### Computed density, minimum direct gap and bulk modulus for crystals of space group P6_3/mmc

Calculated values of density, minimum direct gap and bulk modulus for 7 crystals of space group P6_3/mmc are given below. All runs used PBE in the unnamed code.

```json
[
  {"crystal": "C", "density (g/cm³)": 3.5, "minimum direct gap (eV)": 4.971, "bulk modulus (GPa)": 433.4},
  {"crystal": "GaN", "density (g/cm³)": 5.9, "minimum direct gap (eV)": 1.151, "bulk modulus (GPa)": 137.4},
  {"crystal": "CuScO2", "density (g/cm³)": 4.5, "minimum direct gap (eV)": 2.362, "bulk modulus (GPa)": 135.9},
  {"crystal": "Ca3BAsO3", "density (g/cm³)": 3.1, "minimum direct gap (eV)": 2.223, "bulk modulus (GPa)": 63.3},
  {"crystal": "Li2S", "density (g/cm³)": 1.8, "minimum direct gap (eV)": 3.598, "bulk modulus (GPa)": 39.8},
  {"crystal": "Na2Se", "density (g/cm³)": 3.0, "minimum direct gap (eV)": 1.087, "bulk modulus (GPa)": 24.6},
  {"crystal": "Na2Te", "density (g/cm³)": 3.4, "minimum direct gap (eV)": 0.961, "bulk modulus (GPa)": 20.5}
]
```

- The bulk modulus ranged from 20.5 GPa for Na2Te up to 433.4 GPa for C.
- Crystals with a higher bulk modulus mostly had a larger minimum direct gap as well.
- GaN and Li2S were one exception. Although GaN had the higher bulk modulus (137.4 GPa, against 39.8 GPa for Li2S), its minimum direct gap of 1.151 eV was smaller than the 3.598 eV of Li2S.